A data brief on crystals that contain oxygen: minimum direct gap and effective electron mass

The minimum direct gap and effective electron mass shown for the following 6 crystals that contain oxygen were obtained by calculation, with PBEsol as the method and ABINIT as the code. All geometries had been relaxed with PBE prior to the calculations reported here. The mean atomic mass is not a result of the calculations. It follows directly from the formula.

\begin{tabular}{lrrrr}
\hline
crystal & structure & minimum direct gap (eV) & electron mass (mₑ) & mean atomic mass (u) \\
\hline
BaCaHf2O6 & P4/mmm & 3.641 & 0.5 & 63 \\
ZrSO & P4/nmm & 0.691 & 0.4 & 46 \\
In2Ge2O7 & Fd-3m & 1.087 & 0.2 & 44 \\
KNbO3 & cubic perovskite & 2.125 & 0.4 & 36 \\
YAlO3 & P3m1 & 2.812 & 0.4 & 33 \\
Al2O3 & Pnnm & 3.296 & 0.4 & 20 \\
\hline
\end{tabular}

Crystals with a larger minimum direct gap tend to have a larger effective electron mass as well. One exception is In2Ge2O7. Its minimum direct gap of 1.087 eV is larger than the 0.691 eV of ZrSO, but its effective electron mass, 0.2 mₑ, is smaller than that of ZrSO, 0.4 mₑ. The minimum direct gap ranges from 0.691 eV for ZrSO to 3.641 eV for BaCaHf2O6.